Calculated band gap and effective hole mass of crystals that contain hafnium

The values of band gap and effective hole mass in this table are calculated, not measured. They come from PBEsol runs in GPAW for 13 crystals that contain hafnium. The mean atomic mass is not a calculated result. It follows from the formula.

| crystal | structure | band gap (eV) | hole mass (mₑ) | mean atomic mass (u) |
|---|---|---|---|---|
| HfO2 | fluorite | 3.692 | 0.7 | 70 |
| Ca2HfSnO6 | Fm-3m | 3.673 | 1.2 | 47 |
| Zr3HfZn4O12 | R3 | 3.593 | 2.6 | 45 |
| HfSiO4 | I4_1md | 3.268 | 1.7 | 45 |
| Y4Hf2TiSnO14 | C2/m | 2.989 | 1.1 | 50 |
| HfTiO4 | I4_1md | 2.383 | 2.2 | 48 |
| HfSnPb2O6 | P4mm | 2.325 | 0.7 | 81 |
| HfSn2Pb3O9 | P4/mmm | 2.021 | 1.7 | 79 |
| Hf2GeSnO8 | Cmmm | 1.904 | 1.7 | 56 |
| HfSiSn2O8 | Pmmm | 1.617 | 2.0 | 48 |
| HfSn2O6 | P-3m1 | 1.535 | 1.4 | 57 |
| HfSnS4 | I-4 | 1.438 | 1.0 | 71 |
| Zr2HfGeO8 | Pmmm | 1.388 | 2.0 | 47 |

In this table, the effective hole mass tends to be smaller where the mean atomic mass is higher. HfTiO4 has a higher mean atomic mass than HfSiO4, at 48 u against 45 u. Yet its effective hole mass is larger, at 2.2 mₑ against 1.7 mₑ. These results do not settle whether each crystal can be made. Some are purely theoretical.